## Calculated volume per atom and density of crystals that contain mercury

The values of volume per atom and density in this table are calculated, not measured. They come from SevenNet-l3i5+D3(BJ) runs in SevenNet for 10 crystals that contain mercury. The mean atomic mass is not a calculated result. It follows from the formula.

```
crystal                volume per atom (Å³)  mean atomic mass (u)  density (g/cm³)
ZnHgTeSe (R3m)                        28.70                118.14             6.83
BeCdHgTe3 (P3m1)                      30.50                117.47             6.40
MgZnHgTe3 (C222_1)                    32.05                112.18             5.81
ZnHgSe2 (R3m)                         26.04                105.98             6.76
MgHgSe2 (P6_3mc)                      27.82                 95.71             5.71
CdHgS2 (P6_3mc)                       25.71                 94.28             6.09
MgHgBr4 (P-4m2)                       32.61                 90.75             4.62
Cu10Hg2Sb4S13 (I-42m)                 19.24                 66.91             5.78
Mg3Zn2HgO6 (Cm)                       12.92                 41.69             5.36
Mg6Zn4CdHgO12 (P1)                    12.82                 38.01             4.93
```

The volume per atom is largest for MgHgBr4, with 32.61 Å³. It is smallest for Mg6Zn4CdHgO12, with 12.82 Å³. A larger volume per atom usually goes with a higher mean atomic mass here. This is a tendency, not a strict rule. MgHgBr4 has a larger volume per atom than ZnHgTeSe, at 32.61 Å³ against 28.70 Å³. Yet its mean atomic mass is lower, at 90.75 u against 118.14 u. The 3 crystals that contain tellurium have a mean volume per atom of 30.42 Å³. The others have a mean of 22.45 Å³.